This page collects calculated mean nearest-neighbour distance and density for 8 crystals of space group C2/m that contain oxygen. The calculations used SevenNet-l3i5 in SevenNet 0.13.0. The mean atomic mass follows directly from each formula.

| crystal | mean nearest-neighbour distance (Å) | density (g/cm³) | mean atomic mass (u) |
|---|---|---|---|
| ZrSi3O8 | 1.824 | 4.56 | 25.29 |
| Sc2Ge2O7 | 1.823 | 4.07 | 31.56 |
| Sc2NbCoO6 | 1.994 | 4.48 | 33.77 |
| TiNb3O8 | 2.029 | 5.28 | 37.88 |
| LaAlO3 | 1.968 | 4.92 | 42.78 |
| AlGaAg2O4 | 2.084 | 6.92 | 47.06 |
| Sr2TaSnO6 | 2.136 | 6.60 | 57.09 |
| La3Re2O10 | 2.035 | 7.67 | 63.28 |

Sr2TaSnO6 has the largest mean nearest-neighbour distance here (2.136 Å). Sc2Ge2O7 has the smallest (1.823 Å). On the whole, the mean atomic mass is higher in crystals whose mean nearest-neighbour distance is larger. The tendency does not hold for ZrSi3O8 compared with Sc2Ge2O7. ZrSi3O8 has the larger mean nearest-neighbour distance, 1.824 Å against 1.823 Å. Its mean atomic mass of 25.29 u is still lower than the 31.56 u of Sc2Ge2O7. TiNb3O8 has a mean nearest-neighbour distance of 2.029 Å and La3Re2O10 one of 2.035 Å. Their mean atomic mass values, 37.88 u and 63.28 u, lie well apart.